Calculated maximum shift of a host atom and gap between filled and empty levels for tin vacancies in crystals that contain sulfur

I ran LDA calculations in CP2K 2026.2 on 7 tin vacancies in crystals that contain sulfur to get their maximum shift of a host atom and gap between filled and empty levels. The table gives the results.

```
crystal,crystal structure,defect,max. shift of a host atom (Å),gap between filled and empty levels (eV)
SnS2,P6_3mc,"Sn vacancy, cell of 23 atoms",1.07,0.65
Sn3Se2S,P-3m1,"Sn vacancy (next to 6 Se), cell of 23 atoms",0.11,0.00
Sn2SeS3,Pm,"Sn vacancy (next to 4 S and 2 Se), cell of 23 atoms",1.88,0.53
TiSnS4,P3m1,"Sn vacancy, cell of 23 atoms",1.06,0.33
Ge3Sn3Te5S,P1,"Sn vacancy (next to 6 Te), cell of 23 atoms",0.42,0.00
Cu2ZnSnS4,I-4,"Sn vacancy, cell of 31 atoms",0.17,0.00
ZrSnSe2S2,P3m1,"Sn vacancy, cell of 23 atoms",1.07,0.37
```

There is a tendency for the maximum shift of a host atom to be larger in crystals whose gap between filled and empty levels is larger, but it does not hold for every pair. An exception I find is the Sn vacancy in SnS2, whose gap between filled and empty levels (0.65 eV) is larger than that of the Sn vacancy in Sn2SeS3 (0.53 eV) while its maximum shift of a host atom (1.07 Å) is smaller than that of the Sn vacancy in Sn2SeS3 (1.88 Å).